Calculations with PBE in Quantum ESPRESSO 7.5 gave the mean nearest-neighbour distance and basal-plane product of resistivity and mean free path of the 14 crystals that contain zirconium listed here.

```
crystal,structure,mean nearest-neighbour distance (Å),basal-plane product of resistivity and mean free path (×10⁻¹⁶ Ω m²)
ZrHf,WC type,3.16,16.06
ZrHfGe2,P4/mmm,2.73,37.95
ZrAl2,P6/mmm,2.71,21.77
ZrHfC2,P4/mmm,2.34,32.04
ZrHfC2,R-3m,2.34,30.02
Zr2CN,P4/mmm,2.32,11.89
ZrHfN2,P4/mmm,2.28,6.59
ZrHfN2,P-6m2,2.28,27.80
ZrTaC2,P4/mmm,2.28,10.29
ZrNbC2,R-3m,2.28,11.61
ZrNbCN,P3m1,2.25,31.17
ZrVC2,P4/mmm,2.21,12.75
ZrTiN2,P-6m2,2.20,23.26
ZrH2,I4/mmm,2.08,20.19
```

In these results, mean nearest-neighbour distance and basal-plane product of resistivity and mean free path did not appear to be related in any clear way.